## A table of minimum direct gap, ionisation energy and electron affinity for sheets that contain selenium

For 16 sheets that contain selenium, the minimum direct gap, ionisation energy and electron affinity were calculated with LAK using VASP, and the results are collected in the following table. Before these calculations, all structures were relaxed with PBE+D3(BJ).

| crystal | form | minimum direct gap (eV) | ionisation energy (eV) | electron affinity (eV) |
|---|---|---|---|---|
| WSe2 | single layer | 1.874 | 5.2 | 3.355 |
| Sb4Se5S | 2 layers | 1.377 | 5.2 | 3.953 |
| MoSe2 | single layer | 1.714 | 5.5 | 3.740 |
| InSe | 4 layers | 1.986 | 5.7 | 3.786 |
| GaSe | 2 layers | 2.371 | 5.8 | 3.577 |
| HfSe2 | 4 layers | 1.909 | 5.8 | 4.947 |
| In2SeS | 2 layers | 2.242 | 5.9 | 3.645 |
| HfSeS | single layer | 2.142 | 6.1 | 4.857 |
| GeSeS | 2 layers | 0.993 | 6.1 | 5.788 |
| ZrSeS | 4 layers | 1.639 | 6.2 | 5.217 |
| ZrHfSe2S2 | single layer | 1.132 | 6.2 | 5.055 |
| GeSn2Se6 | single layer | 1.340 | 6.2 | 5.210 |
| Hf2SnSe3S3 | 2 layers | 1.453 | 6.3 | 5.386 |
| SnSe2 | single layer | 1.671 | 6.3 | 5.007 |
| ZrHfSeS3 | 2 layers | 1.271 | 6.4 | 5.170 |
| SnSeS | 3 layers | 1.426 | 6.5 | 5.115 |

A mean ionisation energy of 6.3 eV is found for the 4 crystals that contain tin, compared with 5.8 eV for the others. A tendency can be seen for the ionisation energy to be higher in crystals whose electron affinity is larger. Compared with SnSe2, GeSeS has the larger electron affinity (5.788 eV against 5.007 eV). Even so, its ionisation energy is lower: 6.1 eV against 6.3 eV.